### Band gaps for a set of crystals of space group P-4m2

We calculated the band gaps of 12 crystals of space group P-4m2. The method was PW91, and the program was GPAW 26.7.0. The results fill the table below. The atom positions and cell shapes come from an earlier relaxation with PBEsol. One column needs no calculation. The mean atomic mass comes straight from the formula.

```
crystal	mean atomic mass (u)	band gap (eV)
Mn2Au3Ir3	159.7	0.00
Al2Ni2CuIr	71.2	0.00
TiNb3Co8	66.5	0.00
Ca3Zr3Sn2C2	65.5	0.00
LaTaO4	64.0	2.03
GaAlAs2	61.6	1.08
CdZnS2	60.5	1.46
Al2Ni2CuRu	56.0	0.00
YTaO4	55.6	2.39
Zr3HfO8	48.3	4.15
ScTaO4	48.3	2.57
ScNbO4	33.6	1.88
```

The band gap and the mean atomic mass tend to move in opposite directions. Where the band gap is larger, the mean atomic mass is usually lower. LaTaO4 and Al2Ni2CuRu go against the trend. The band gap is 2.03 eV for LaTaO4 and 0.00 eV for Al2Ni2CuRu. But the mean atomic mass is 64.0 u for LaTaO4 and 56.0 u for Al2Ni2CuRu, so it is higher for LaTaO4. A further case involves YTaO4 and ScNbO4. With a band gap of 2.39 eV, YTaO4 is ahead of ScNbO4, which has 1.88 eV. But the mean atomic mass of YTaO4 comes to 55.6 u, and that of ScNbO4 to 33.6 u. So the mean atomic mass of YTaO4 is higher. Look at ScTaO4 2.57 eV, YTaO4 2.39 eV, LaTaO4 2.03 eV. Only one element changes, down a single group, and the band gap goes down every time.